We consider 7 sheets that contain tin. Their band gap, electron affinity and ionisation energy were calculated at the PBEsol level with GPAW and are listed in the table. Relaxation of the crystal structures had been carried out earlier, with PBE+D3(BJ).

| crystal | form | band gap (eV) | electron affinity (eV) | ionisation energy (eV) |
|---|---|---|---|---|
| HfSnS4 | single layer | 0.249 | 6.29 | 6.5 |
| TiSn2S6 | single layer | 0.500 | 5.86 | 6.4 |
| PtSnS4 | 2 layers | 1.218 | 4.94 | 6.2 |
| SnSeS | 2 layers | 0.769 | 5.33 | 6.1 |
| BaSnF4 | single layer | 4.156 | 1.45 | 5.6 |
| PtSnSe4 | single layer | 0.761 | 4.70 | 5.5 |
| SnO | 3 layers | 0.450 | 3.91 | 4.4 |

Among these crystals, HfSnS4 has the largest electron affinity, 6.29 eV, and BaSnF4 the smallest, 1.45 eV. As a rule, though not without exceptions, the crystals with the higher ionisation energies also show the larger electron affinities. Compared with SnSeS, PtSnS4 has a higher ionisation energy (6.2 eV versus 6.1 eV) but an electron affinity that is smaller (4.94 eV versus 5.33 eV), contrary to the general tendency.